Calculated surface energy and mean nearest-neighbour distance of films with (110) faces

The table below lists the calculated surface energy and mean nearest-neighbour distance of 15 films with (110) faces. All values were obtained with PET-OMat-S in UPET.

| crystal | crystal structure | film | surface energy (J/m²) | mean nearest-neighbour distance (Å) |
|---|---|---|---|---|
| NiCuAgSn(110) | F-43m | 8.9 Å | 0.776 | 2.63 |
| FeCoB(110) | Fmmm | 5.3 Å | 2.670 | 2.04 |
| Na2Se(110) | antifluorite | 19.4 Å | 0.319 | 2.93 |
| VCoSi(110) | half-Heusler | 7.6 Å | 2.521 | 2.28 |
| ScHfCu2(110) | P4/mmm | 4.5 Å | 1.340 | 2.57 |
| FePt(110) | P4/mmm | 11.4 Å | 2.228 | 2.63 |
| Li2AlAg(110) | F-43m | 8.8 Å | 0.834 | 2.64 |
| ScP(110) | rock salt | 3.7 Å | 1.238 | 2.50 |
| AlCo2Pt(110) | Pmmm | 8.5 Å | 1.458 | 2.47 |
| HfTi2N3(110) | I4/mmm | 8.7 Å | 1.116 | 2.08 |
| ZnSnSb2(110) | I-42d | 4.4 Å | 0.377 | 2.71 |
| ScTaGe4(110) | F222 | 6.7 Å | 1.184 | 2.60 |
| Ni2SiGe(110) | Pmm2 | 4.5 Å | 0.770 | 2.35 |
| TiO2(110) | I4_1/amd | 4.0 Å | 1.415 | 1.84 |
| ZnTe(110) | zinc blende | 13.1 Å | 0.234 | 2.64 |

The surface energy ranges from 0.234 J/m² for ZnTe(110) up to 2.670 J/m² for FeCoB(110). There is a broad tendency for the mean nearest-neighbour distance to be smaller in crystals whose surface energy is higher. Compare FePt(110) with HfTi2N3(110). The surface energy is higher for FePt(110) (2.228 J/m² against 1.116 J/m²), but the mean nearest-neighbour distance of FePt(110) is larger (2.63 Å against 2.08 Å). For the 3 crystals that contain cobalt, the mean surface energy comes to 2.216 J/m², against 0.986 J/m² for all others.